A worked example: volume per atom and density in crystals that contain oxygen

We calculated the volume per atom and density of 13 crystals that contain oxygen with PET-MAD-S 1.6, running the calculations in UPET 0.3.1. The table gathers the results. The mean atomic mass in the table is not a result of the calculations. It follows directly from the chemical formula.

```
crystal               volume per atom (Å³)  mean atomic mass (u)  density (g/cm³)
LiO (P6_3/mmc)                        7.88                 11.47              2.4
Li4H4SeSO10 (P1)                     10.66                 15.14              2.4
ScPO4 (I4_1/amd)                     10.50                 23.32              3.7
Mg2Zn3O5 (I-4m2)                     11.82                 32.47              4.6
Zr2SiGeO8 (Cmm2)                     10.58                 34.26              5.4
LaYAl2O6 (R32)                       10.52                 37.78              6.0
ZnO (P6_3/mmc)                       11.27                 40.69              6.0
Ba4Ti5PbO15 (P4/mmm)                 12.61                 49.43              6.5
LuYGa2O6 (I-42m)                     10.79                 49.93              7.7
W2TeO9 (Cmmm)                        14.79                 53.27              6.0
SrTiSnPbO6 (R3m)                     12.79                 55.74              7.2
NaLaHf2O6 (Fm-3m)                    13.65                 61.49              7.5
TaInS2O2 (Cmmm)                      16.53                 65.31              6.6
```

Start by finding the ends of the range. TaInS2O2 has the largest volume per atom in the table, 16.53 Å³, and LiO has the smallest volume per atom, 7.88 Å³. As a rough rule, crystals with a higher mean atomic mass also tend to have a larger volume per atom. Not every pair follows this rule. LaYAl2O6 has a higher mean atomic mass than Li4H4SeSO10 (37.78 u against 15.14 u), yet its volume per atom is smaller: 10.52 Å³ against 10.66 Å³.